The table below lists the density of states near the Fermi level and work function of 10 films with (111) faces, as calculated with PBEsol in Quantum ESPRESSO 7.5. Prior to these calculations, each crystal structure was relaxed with PBE.

\begin{tabular}{lrrrr}
\hline
crystal & crystal structure & film & DOS within 0.2 eV of the Fermi level (states/eV per atom) & work function (eV) \\
\hline
Ti(111) & fcc & 14.2 Å & 1.892 & 4.556 \\
Rh(111) & fcc & 8.9 Å & 1.626 & 5.280 \\
Nb(111) & bcc & 10.5 Å & 1.292 & 3.921 \\
Fe3Pt(111) & – & 9 Å, Fe at the surface & 1.207 & 4.948 \\
NbRu3(111) & Cu3Au type & 9.0 Å & 1.055 & 4.774 \\
FeNi3(111) & – & 8 Å, Ni at the surface & 0.859 & 5.148 \\
Fe5Ni9Pt6(111) & – & 10 Å, Pt at the surface & 0.764 & 5.491 \\
PdSe2(111) & Pa-3 & 10.9 Å & 0.704 & 5.459 \\
Al2Pd(111) & antifluorite & 6.9 Å & 0.456 & 4.284 \\
YB6(111) & Pm-3m & 11.8 Å & 0.105 & 4.372 \\
\hline
\end{tabular}

No clear relation between the work function and the density of states near the Fermi level can be seen in this table. The density of states near the Fermi level ranges from 0.105 states/eV per atom for YB6(111) to 1.892 states/eV per atom for Ti(111).